Quantum ESPRESSO 7.5 calculations with WC give the degree of spin polarisation near the Fermi level and mean nearest-neighbour distance of the 8 elemental crystals listed here.

| crystal | degree of spin polarisation (%) | mean nearest-neighbour distance (Å) |
|---|---|---|
| Ni (bcc) | 64.5 | 2.39 |
| Co (Fd-3m) | 75.9 | 2.40 |
| Co (bcc) | 80.2 | 2.40 |
| Fe (bcc) | 47.3 | 2.42 |
| Co (hcp) | 62.7 | 2.44 |
| Ni (hcp) | 82.5 | 2.44 |
| Ni (fcc) | 79.4 | 2.45 |
| Co (fcc) | 73.3 | 2.45 |

Sorting by degree of spin polarisation near the Fermi level reveals no consistent pattern in the mean nearest-neighbour distance.